**Calculated lattice parameter c, Fermi velocity and formation energy of crystals of space group P4mm**

This table gives the lattice parameter c, Fermi velocity and formation energy of 6 crystals of space group P4mm. The figures were calculated, using optB86b-vdW within VASP 6.6.1.

| crystal | c (Å) | mean Fermi velocity (×10⁵ m/s) | formation energy (eV/atom) |
|---|---|---|---|
| CrFeNiCu | 7.51 | 2.488 | 0.132 |
| Cu2AgPt | 7.04 | 8.053 | -0.017 |
| NiCu2Ag | 6.90 | 5.045 | 0.105 |
| AlCoCuW | 6.52 | 3.528 | 0.034 |
| AlCu2Ag | 6.13 | 11.101 | -0.066 |
| ZnCrFeNi | 5.90 | 1.686 | 0.253 |

There is a tendency, rather than a strict rule, for a higher formation energy to accompany a lower Fermi velocity. One case running against this is NiCu2Ag, whose formation energy (0.105 eV/atom) exceeds that of AlCoCuW (0.034 eV/atom) while its Fermi velocity (5.045 ×10⁵ m/s) is higher than that of AlCoCuW (3.528 ×10⁵ m/s). The mean Fermi velocity is 8.066 ×10⁵ m/s among the 3 crystals that contain silver and 2.567 ×10⁵ m/s among those that do not.